**Point defects in crystals that contain nitrogen: calculated maximum atomic spin moment and maximum gap near the Fermi level**

Each row of the table below is one of 6 point defects in crystals that contain nitrogen. The columns give the maximum atomic spin moment and maximum gap near the Fermi level, which we calculated with mBJ in VASP. All structures had been relaxed with r2SCAN before we ran the calculations described here.

| crystal | crystal structure | defect | max. spin moment of an atom (μB) | max. gap near the Fermi level (eV) |
|---|---|---|---|---|
| MgTiN2 | Pnma | 25% V | 0.79 | 0.37 |
| B6P5N | Cm | Hg-doped, cell of 48 atoms | 0.22 | 1.46 |
| TiPN3 | Amm2 | V-doped, cell of 30 atoms | 0.81 | 1.48 |
| Al2GaN3 | Cm | Al vacancy (site 4 of 4), cell of 35 atoms | 0.55 | 1.87 |
| Si5SnN8 | Pm | 6.25% O | 0.34 | 1.97 |
| Si5GeN8 | Cc | Ga-doped, cell of 28 atoms | 0.55 | 4.51 |

We looked for a trend between the maximum atomic spin moment and the maximum gap near the Fermi level and did not find one in this table. Looking down the maximum gap near the Fermi level column, we found the largest value for Ga-doped Si5GeN8 (4.51 eV) and the smallest for MgTiN2 with 25% V (0.37 eV).